**The effective electron mass and band gap of crystals that contain indium from calculations**

For 10 crystals that contain indium, we compute the effective electron mass and band gap with r2SCAN, using GPAW, and collect the results in the table below. The crystal structures come from an earlier relaxation with PBEsol.

```
crystal     structure  electron mass (mₑ)  band gap (eV)
Al2GaInSe6         R3               0.082          0.774
GaInO3            R3m               0.158          0.903
AlGaIn6P8          Pm               0.131          1.219
GaIn3P4          Pmm2               0.093          1.254
Al5InP6          P3m1               0.336          1.376
Ga5In3P8           Pm               0.175          1.550
YGa4InN6           Cm               0.166          1.730
AlInS3       P6_3/mmc               0.188          1.802
ScInN2           P3m1               0.221          1.828
CsInO2       P6_3/mmc               0.318          2.758
```

Al5InP6 has the largest effective electron mass in the table (0.336 mₑ), and Al2GaInSe6 has the smallest effective electron mass (0.082 mₑ). Most crystals follow one pattern here: the larger the band gap, the larger the effective electron mass. AlInS3 does not follow this trend. Its band gap is larger than that of Al5InP6 (1.802 eV against 1.376 eV), but its effective electron mass is smaller (0.188 mₑ against 0.336 mₑ). Likewise, GaIn3P4 does not follow the tendency when we compare it with GaInO3. Its band gap is larger, 1.254 eV against 0.903 eV, but its effective electron mass is smaller, 0.093 mₑ against 0.158 mₑ. Taking the 6 crystals that contain gallium as one group, we obtain a mean effective electron mass of 0.134 mₑ. The other crystals give 0.266 mₑ.

The calculations leave open whether each crystal can be made. Some of them are known only on paper.